## Computed minimum direct gap, formation energy and volume per atom of crystals of three elements

Listed below are 11 crystals of three elements together with their minimum direct gap, formation energy and volume per atom. The values come from r2SCAN calculations performed in VASP.

```
crystal                    minimum direct gap (eV)  formation energy (eV/atom)  volume per atom (Å³)
NbAlO4 (Cmmm)                                  1.6                       -2.97                 10.30
ZnSnO3 (R-3)                                   2.2                       -1.75                 11.46
GeSnO3 (cubic perovskite)                      2.7                       -1.10                 12.90
YScO3 (R3c)                                    5.1                       -3.88                 12.91
KAsF6 (R-3)                                    6.3                       -2.64                 13.59
WPb3O6 (Fm-3m)                                 0.8                       -1.52                 15.94
ZrSiO4 (P2)                                    5.3                       -3.22                 18.82
AlInS3 (Cm)                                    2.2                       -0.95                 21.08
Cd6Se5S (R3)                                   1.2                       -0.76                 28.32
Sr3SeS2 (P-3m1)                                3.2                       -2.43                 28.72
Pb3TeSe2 (C2/c)                                0.8                       -0.61                 31.27
```

Crystals with a higher formation energy tend to have a smaller minimum direct gap, although the trend is not without exceptions. One departure concerns GeSnO3 and NbAlO4. The formation energy is -1.10 eV/atom for GeSnO3 and -2.97 eV/atom for NbAlO4, while the minimum direct gap is 2.7 eV and 1.6 eV respectively, so the minimum direct gap of GeSnO3 is larger despite the higher formation energy.